**Crystals that contain sodium: band gaps**

The table below lists the band gaps of 15 crystals that contain sodium, as calculated with PW91 in GPAW. Before the present calculations, all structures were relaxed with PBE. The mean atomic mass is included for reference. It is derived from the formula, not from the calculations.

| crystal | structure | band gap (eV) | mean atomic mass (u) |
|---|---|---|---|
| NaTl | Fd-3m | 0.000 | 113.7 |
| NaHf2BiO6 | P4mm | 2.775 | 68.5 |
| NaAg | Fd-3m | 0.000 | 65.4 |
| NaFeAs | P4/nmm | 0.000 | 51.3 |
| Na2SbH2I | Pm | 0.453 | 49.4 |
| NaGe | Fd-3m | 0.000 | 47.8 |
| NaTi2BiO6 | P4mm | 2.450 | 42.4 |
| NaIO4 | I4_1/a | 2.110 | 35.6 |
| NaLiPtH4 | I-4m2 | 2.131 | 32.7 |
| NaAlMo2O8 | P2 | 2.249 | 30.8 |
| Na2ZnO2 | P2_1/c | 1.487 | 28.7 |
| Na2LiS3 | Amm2 | 0.600 | 24.8 |
| NaHClF | R3m | 4.805 | 19.6 |
| NaNO3 | R-3c | 3.011 | 17.0 |
| NaCNO | R3m | 4.502 | 16.3 |

A tendency can be seen in the table: a larger band gap mostly comes with a lower mean atomic mass. Not every pair follows this pattern. For NaHf2BiO6 the band gap is 2.775 eV and for Na2LiS3 it is 0.600 eV, so NaHf2BiO6 has the larger band gap, yet the mean atomic mass of NaHf2BiO6, 68.5 u, is higher than the 24.8 u of Na2LiS3. A further exception is found when NaTi2BiO6 is compared with Na2ZnO2: NaTi2BiO6 has the larger band gap (2.450 eV against 1.487 eV), yet its mean atomic mass is higher than that of Na2ZnO2 (42.4 u against 28.7 u). Averaged over the 7 crystals that contain oxygen, the band gap is 2.655 eV. For the remaining crystals the mean is 0.999 eV.